# Data on point defects in crystals that contain indium: defect formation energy and maximum shift of a host atom

Below are the defect formation energy and maximum shift of a host atom of 13 point defects in crystals that contain indium. All values come from PET-OMat-S calculations run in UPET 0.3.1.

<table>
<tr><th>crystal</th><th>crystal structure</th><th>defect</th><th>defect formation energy (eV)</th><th>max. shift of a host atom (Å)</th></tr>
<tr><td>AlGa2InO6</td><td>R3</td><td>Al vacancy, cell of 39 atoms</td><td>12.1</td><td>0.245</td></tr>
<tr><td>GaInN2</td><td>P3m1</td><td>Ga vacancy (site 1 of 2), cell of 31 atoms</td><td>6.2</td><td>0.272</td></tr>
<tr><td>Al5InN6</td><td>R3</td><td>N vacancy (site 4 of 4), cell of 23 atoms</td><td>4.8</td><td>0.041</td></tr>
<tr><td>LiInSnO4</td><td>Pmc2_1</td><td>Li vacancy, cell of 27 atoms</td><td>4.5</td><td>0.195</td></tr>
<tr><td>AlInAs2</td><td>P-4m2</td><td>Al vacancy, cell of 31 atoms</td><td>3.5</td><td>0.309</td></tr>
<tr><td>GaIn3AsN3</td><td>P3m1</td><td>Ga vacancy, cell of 31 atoms</td><td>3.0</td><td>0.689</td></tr>
<tr><td>InCuO2</td><td>R-3m</td><td>Cu-on-In antisite, −2% biaxial strain in the (0001) plane, cell of 28 atoms</td><td>2.7</td><td>0.075</td></tr>
<tr><td>AlGaInSb3</td><td>Cm</td><td>Sb interstitial, cell of 37 atoms</td><td>2.5</td><td>1.474</td></tr>
<tr><td>Al3In2SbAs4</td><td>Cm</td><td>Sb-on-Al antisite (site 1 of 3), cell of 30 atoms</td><td>1.9</td><td>0.321</td></tr>
<tr><td>GaIn5N6</td><td>P3m1</td><td>N vacancy (site 1 of 6), cell of 35 atoms</td><td>1.3</td><td>0.121</td></tr>
<tr><td>Al2GaInS6</td><td>R3</td><td>In-on-Al antisite (site 1 of 2), cell of 30 atoms</td><td>1.3</td><td>0.188</td></tr>
<tr><td>AlGaIn2Sb4</td><td>P-4m2</td><td>Ga-on-In antisite, cell of 32 atoms</td><td>0.0</td><td>0.126</td></tr>
<tr><td>Sc2AlIn2N5</td><td>Imm2</td><td>Sc-on-In antisite (site 2 of 2), cell of 30 atoms</td><td>-4.7</td><td>0.076</td></tr>
</table>

Within this table, the defect formation energy does not follow the maximum shift of a host atom in any clear way. Splitting the table gives a mean defect formation energy of 6.4 eV for the 3 crystals that contain oxygen and 2.0 eV for all others.